### Results for crystals of space group C2/m: maximum atomic spin moment and lattice parameter c

For each of 10 crystals of space group C2/m, the table gives maximum atomic spin moment and lattice parameter c. Values are results of LDA calculations carried out with SIESTA 5.4.2.

\begin{tabular}{lrr}
\hline
crystal & max. spin moment of an atom (μB) & c (Å) \\
\hline
VPt2Se6 & 1.358 & 5.22 \\
Co3Se4 & 0.230 & 6.05 \\
Co5Cu & 1.499 & 6.86 \\
VPt2Te2Se4 & 1.596 & 5.36 \\
VPt2S6 & 1.084 & 4.91 \\
Ti2NbVO8 & 1.350 & 4.61 \\
VPt2Te6 & 1.724 & 5.55 \\
VO2 & 1.006 & 6.26 \\
Al2NiS4 & 0.724 & 5.89 \\
HfV3O8 & 0.953 & 4.57 \\
\hline
\end{tabular}

In these data the maximum atomic spin moment is not a useful indicator of the lattice parameter c. The maximum atomic spin moment increases steadily along the series VPt2S6 1.084 μB, VPt2Se6 1.358 μB, VPt2Te6 1.724 μB.

A mean maximum atomic spin moment of 1.441 μB is found for the 4 crystals that contain platinum, and one of 0.960 μB for the rest. In this table the maximum atomic spin moment is largest for VPt2Te6 and smallest for Co3Se4, with values of 1.724 μB and 0.230 μB.